Calculated longitudinal speed of sound, lattice parameter a, formation energy and Young's modulus of crystals of space group P312

All values of longitudinal speed of sound, lattice parameter a, formation energy and Young's modulus in the table refer to 8 crystals of space group P312 and were computed with MACE at the MACE-MPA-0 level.

| crystal | longitudinal speed of sound (km/s) | a (Å) | formation energy (eV/atom) | Young's modulus (GPa) |
|---|---|---|---|---|
| Al7Ir3WMo | 5.18 | 4.9229 | -0.3899 | 182 |
| Hf6CO | 4.20 | 5.6047 | -0.9647 | 163 |
| BaNbSbO6 | 5.02 | 5.4153 | -2.4794 | 93 |
| SrBiSbO6 | 4.65 | 5.4755 | -1.8142 | 99 |
| Co3Ni3N2 | 5.79 | 4.5388 | 0.0099 | 177 |
| PbBiSbO6 | 4.21 | 5.5177 | -1.3416 | 96 |
| Al7Rh3WMo | 5.80 | 4.9338 | -0.4209 | 173 |
| NbPbAsO6 | 4.89 | 5.2286 | -1.9158 | 101 |

In general, a higher formation energy goes along with a higher Young's modulus in this set. For PbBiSbO6 and NbPbAsO6 the tendency does not hold. With -1.3416 eV/atom, the formation energy of PbBiSbO6 is higher than the -1.9158 eV/atom of NbPbAsO6, yet its Young's modulus, 96 GPa, is lower than 101 GPa.